The table lists the outward shift of the neighbours and defect formation energy of 14 point defects in crystals that contain nitrogen. All values were calculated with PET-OMat-S in UPET.

| crystal | crystal structure | defect | mean outward shift of neighbours (Å) | defect formation energy (eV) |
|---|---|---|---|---|
| ZrHf2CN2 | Imm2 | N vacancy (site 2 of 2), cell of 29 atoms | 0.06 | 3.4 |
| SiGe5N8 | Pm | Ge vacancy (site 5 of 5), cell of 27 atoms | 0.02 | 8.9 |
| Sc2AlIn2N5 | C2/m | Al-on-In antisite, cell of 30 atoms | -0.08 | -2.6 |
| ZnGeN2 | P3m1 | Zn-on-Ge antisite, cell of 36 atoms | 0.13 | 0.6 |
| TiTaCN | R3m | Ta vacancy, cell of 27 atoms | 0.04 | 2.9 |
| W2MoN3 | P3m1 | W vacancy (site 1 of 4), cell of 47 atoms | -0.04 | 1.7 |
| ScAlGaN3 | P3m1 | Ga-on-Al antisite, cell of 24 atoms | 0.04 | 2.3 |
| Zr3Ti2N5 | R-3m | N vacancy (site 1 of 3), cell of 39 atoms | 0.07 | 3.0 |
| YAl2In2N5 | R3m | N vacancy (next to 6 In), cell of 39 atoms | -0.01 | 1.3 |
| Zr5HfN6 | C2/m | Zr vacancy (site 2 of 3), cell of 23 atoms | 0.09 | 2.7 |
| Li3N | P6/mmm | N vacancy, cell of 31 atoms | 0.16 | 0.9 |
| TiNb3N4 | P-6m2 | N vacancy (next to 3 Nb and 3 Ti), cell of 31 atoms | 0.03 | 3.8 |
| Mg6Zn2BN | P4/mmm | B-on-Zn antisite, cell of 40 atoms | -0.14 | 2.1 |
| CdGeAsN | P3m1 | Ge vacancy, cell of 35 atoms | 0.47 | 3.8 |

Knowing the defect formation energy of a crystal here does not help predict its outward shift of the neighbours.